Table of degree of spin polarisation near the Fermi level and maximum atomic spin moment for crystals that contain cobalt

Calculated values of degree of spin polarisation near the Fermi level and maximum atomic spin moment for 10 crystals that contain cobalt follow. Method: PBE. Program: VASP 6.6.1.

```
crystal    structure  degree of spin polarisation (%)  max. spin moment of an atom (μB)
Co3Ni2Cu       P-3m1                               69                              1.70
La2FeCoO6     P4/mmm                               67                              2.84
InCoAu2Bi       P3m1                               52                              1.75
Al2Co2Cu        R-3m                               51                              1.07
FeCo3B4           Pm                               47                              1.02
CoRh       NiAs type                               28                              1.93
YCoPb5        P4/mmm                               26                              0.93
NbCo       CsCl type                               23                              1.46
Al5Co3Ru2      P-6m2                               13                              1.01
CoRu            C2/m                                7                              0.99
```

The degree of spin polarisation near the Fermi level mostly follows the maximum atomic spin moment, being higher in crystals whose maximum atomic spin moment is larger. CoRh is an exception: its maximum atomic spin moment is larger than that of Co3Ni2Cu (1.93 μB against 1.70 μB), yet its degree of spin polarisation near the Fermi level is lower (28 % against 69 %). NbCo is also an exception: its maximum atomic spin moment is larger than that of FeCo3B4 (1.46 μB against 1.02 μB), yet its degree of spin polarisation near the Fermi level, 23 %, is lower than the 47 % of FeCo3B4. Of these crystals, Co3Ni2Cu has the highest degree of spin polarisation near the Fermi level, at 69 %, and CoRu the lowest degree of spin polarisation near the Fermi level, at 7 %. With almost equal maximum atomic spin moment, 1.02 μB for FeCo3B4 and 1.01 μB for Al5Co3Ru2, the two differ clearly in degree of spin polarisation near the Fermi level: 47 % against 13 %.